**Calculated band gap, mean nearest-neighbour distance and density of crystals of space group R3 that contain silver**

This table collects PBE results for the band gap, mean nearest-neighbour distance and density of 17 crystals of space group R3 that contain silver. I performed the calculations with VASP. Note on the mass column: these values follow from the formulas and were not computed.

| crystal | band gap (eV) | mean nearest-neighbour distance (Å) | mean atomic mass (u) | density (g/cm³) |
|---|---|---|---|---|
| AgAu3Sn4 | 0.00 | 2.894 | 146.70 | 10.6 |
| Ag3SI | 0.52 | 2.657 | 96.51 | 6.7 |
| Ag6BiSbSe6 | 0.71 | 2.618 | 103.70 | 6.7 |
| Al4NiAg3 | 0.00 | 2.568 | 61.28 | 6.5 |
| Ag5AuCl6 | 1.03 | 2.558 | 79.08 | 4.8 |
| Nb3CoAgMo3 | 0.00 | 2.548 | 91.67 | 9.4 |
| Ag2WSnS6 | 0.00 | 2.417 | 71.06 | 5.6 |
| AgSn2SbO6 | 1.59 | 2.097 | 56.30 | 6.3 |
| NaTaAgSbO6 | 1.89 | 2.081 | 52.96 | 7.2 |
| Na3Ta2AgSb2O12 | 2.04 | 2.077 | 48.71 | 6.7 |
| LiTa2AgO6 | 2.36 | 2.009 | 57.27 | 8.0 |
| LiTaNbAgO6 | 2.29 | 1.980 | 48.47 | 6.7 |
| TiAg2WO6 | 1.77 | 1.976 | 54.34 | 7.5 |
| NbAgWO6 | 1.92 | 1.930 | 53.40 | 6.6 |
| NbVAg2O6 | 1.59 | 1.928 | 45.56 | 6.3 |
| Ag6WSiO8 | 0.74 | 1.904 | 61.70 | 6.4 |
| CrAg6SiO8 | 1.01 | 1.855 | 53.46 | 5.9 |

Among the crystals, 10 contain oxygen. Their mean band gap is 1.72 eV, compared with 0.32 eV for the others. Crystals with a larger band gap tend to have a lower mean atomic mass. An exception: LiTa2AgO6 has a larger band gap than NbVAg2O6 (2.36 eV against 1.59 eV), yet its mean atomic mass of 57.27 u is higher than the 45.56 u of NbVAg2O6. PBE usually gives volumes slightly larger than measured, and hence densities slightly too low. I stress that calculations of this kind cannot tell whether every crystal here can be synthesised. Some are known only on paper.